## Effective hole mass and formation energy of crystals of space group Fmmm

Calculated effective hole mass and formation energy for 7 crystals of space group Fmmm (PBEsol, GPAW). Mean atomic mass comes straight from the formula, not from the calculations.

```
crystal	hole mass (mₑ)	formation energy (eV/atom)	mean atomic mass (u)
Cs2Pb2Br3Cl3	0.1	-1.483	102.63
YScAl2N4	0.4	-1.443	30.48
BaTeSe	0.4	-1.240	114.63
GaTlSeS	0.5	-0.564	96.28
Rb2K2AlGa3H16	0.4	-0.061	20.89
Ca5Mg3C16	1.8	0.270	19.40
Ca3Mg5C16	1.4	0.360	18.08
```

The largest effective hole mass in the table is that of Ca5Mg3C16 (1.8 mₑ), the smallest that of Cs2Pb2Br3Cl3 (0.1 mₑ). There is a general tendency here for a higher formation energy to go with a larger effective hole mass. Compare Rb2K2AlGa3H16 with GaTlSeS: Rb2K2AlGa3H16 has the higher formation energy (-0.061 eV/atom against -0.564 eV/atom) but the smaller effective hole mass (0.4 mₑ against 0.5 mₑ).